Crystals that contain phosphorus, calculated band gap and effective hole mass

The table lists band gap and effective hole mass for 11 crystals that contain phosphorus, calculated with optB88-vdW in SIESTA. Structures were relaxed beforehand with PBE. Mean atomic mass is taken from the formula alone.

```
crystal	structure	mean atomic mass (u)	band gap (eV)	hole mass (mₑ)
Ca3Zn6BiAs3P2	P31m	67	0.352	0.15
GaInP2	P3m1	62	0.576	0.17
AlIn5P6	Pm	66	0.830	0.16
AlGaIn4P6	Pm	62	0.849	0.16
AlGa2In3P6	Pm	58	1.006	0.18
AlGa3In2P6	Pm	54	1.073	0.20
AlInP2	P3m1	51	1.194	0.28
AlGaInP3	Imm2	51	1.419	0.23
GaAlP2	P3m1	40	1.592	0.31
AgBiP2Se6	P2_1	85	1.757	2.41
Sc2AsPO8	I-4m2	27	3.658	3.07
```

Effective hole mass spans from 0.15 mₑ for Ca3Zn6BiAs3P2 to 3.07 mₑ for Sc2AsPO8. On the whole, band gap follows effective hole mass: the larger the effective hole mass, the larger the band gap, with exceptions. Compare GaInP2 and AlGaIn4P6. GaInP2 has a larger effective hole mass (0.17 mₑ vs 0.16 mₑ), but its band gap is smaller: 0.576 eV vs 0.849 eV. Mean effective hole mass: 0.20 mₑ for the 7 crystals that contain indium, 1.49 mₑ for the others.